Crystals of two elements and their calculated formation energy and Debye temperature

The table below lists the formation energy and Debye temperature of 17 crystals of two elements, calculated with MACE-MPA-0 in MACE. It should be kept in mind that the mean atomic mass follows from the formula and is therefore not an outcome of the calculations.

| crystal | structure | formation energy (eV/atom) | mean atomic mass (u) | elastic Debye temperature (K) |
|---|---|---|---|---|
| HfO2 | Pca2_1 | −3.71 | 70.16 | 470.74 |
| LaO | rock salt | −3.01 | 77.45 | 377.39 |
| ScAs | rock salt | −1.37 | 59.94 | 409.80 |
| PtSi | Pnma | −0.69 | 111.58 | 314.42 |
| PdSi | Pnma | −0.55 | 67.25 | 383.93 |
| CdTe | wurtzite | −0.49 | 120.00 | 147.90 |
| LuBi2 | Cmce | −0.42 | 197.64 | 140.78 |
| NiS | rock salt | −0.20 | 45.38 | 433.00 |
| FePd3 | Pmmn | −0.09 | 93.78 | 298.21 |
| Cd3As2 | Ia-3 | −0.08 | 97.41 | 158.29 |
| Mn3Ga4 | Immm | −0.06 | 63.39 | 318.40 |
| WMo | CsCl type | 0.00 | 139.90 | 408.51 |
| Ta3Nb | Fm-3m | 0.00 | 158.94 | 182.18 |
| Ta5Nb | P-3m1 | 0.00 | 166.28 | 185.95 |
| Ba2Sr7 | P-3m1 | 0.01 | 98.67 | 105.13 |
| FeCo3 | C2/m | 0.03 | 58.16 | 384.00 |
| Cu3Ir | Pmm2 | 0.09 | 95.71 | 302.27 |

The highest Debye temperature in the table belongs to HfO2, at 470.74 K, while the lowest is that of Ba2Sr7, at 105.13 K. In most cases, a higher Debye temperature is accompanied by a lower mean atomic mass. WMo departs from this tendency: its Debye temperature is higher than that of FePd3 (408.51 K against 298.21 K), yet its mean atomic mass is higher (139.90 u against 93.78 u). ScAs and WMo have nearly the same Debye temperature (409.80 K and 408.51 K), yet their mean atomic mass differs clearly (59.94 u against 139.90 u).